# Tellurium-doped crystals and their calculated gap between filled and empty levels, change in volume per atom and substitution energy

For 8 tellurium-doped crystals, the gap between filled and empty levels, change in volume per atom and substitution energy were obtained from r2SCAN calculations in the unnamed plane-wave code and are collected in the following table.

```
crystal     crystal structure                      defect  gap between filled and empty levels (eV)  change in volume (%)  substitution energy (eV)
Si3N4                    P31c  Te-doped, cell of 28 atoms                                     2.479                 5.053                      8.55
MgZn2Cd2S5                R3m  Te-doped, cell of 40 atoms                                     1.962                 2.047                      1.73
MgSe                rock salt  Te-doped, cell of 54 atoms                                     2.316                 1.077                      1.25
ScZrAgSe4                Imma  Te-doped, cell of 56 atoms                                     0.491                 0.673                      0.89
Al4GaSb5                 Imm2  Te-doped, cell of 30 atoms                                     0.000                 0.888                      0.72
Cd3SeS2                  Imm2  Te-doped, cell of 30 atoms                                     1.262                 2.220                      0.68
Mo3Se4                    R-3  Te-doped, cell of 28 atoms                                     0.030                 0.576                      0.54
AlIn4Sb2P3                R3m  Te-doped, cell of 30 atoms                                     0.000                 1.260                      0.31
```

A larger gap between filled and empty levels is generally accompanied by a higher substitution energy, although the trend is not strict. A deviation is observed for Te-doped Mo3Se4 compared with Te-doped Al4GaSb5. Its gap between filled and empty levels is larger (0.030 eV against 0.000 eV), but its substitution energy (0.54 eV) is lower than that of Te-doped Al4GaSb5 (0.72 eV).

The defects are considered in the neutral state, with energies given for exchange of atoms with the pure elements.